For 12 crystals of space group P4/mmm that contain oxygen we calculated mean nearest-neighbour distance and band gap with r2SCAN, using VASP, and collected the results in the table.

```
crystal,mean nearest-neighbour distance (Å),band gap (eV)
LuYAl2O6,1.977,3.50
Ba2TaOsO6,2.163,0.00
K3TaV2O9,2.069,0.26
Sr3HfSn2O9,2.203,2.74
BaCaTi2O6,2.107,2.22
Ca2TaFeO6,2.078,0.00
CaHf2SnO6,2.203,3.26
BaCaNb2O6,2.176,0.00
Sr6GaBiO2,2.767,0.00
Ba2TaPO6,2.159,0.00
ZrHf2Pb3O9,2.232,2.90
Ba3TiSn2O9,2.192,2.15
```

The 3 crystals that contain hafnium have a mean band gap of 2.97 eV. The others average 0.90 eV. For these crystals, the band gap and the mean nearest-neighbour distance show no evident connection.

These results do not show that each crystal can be made. Some of them exist only on paper.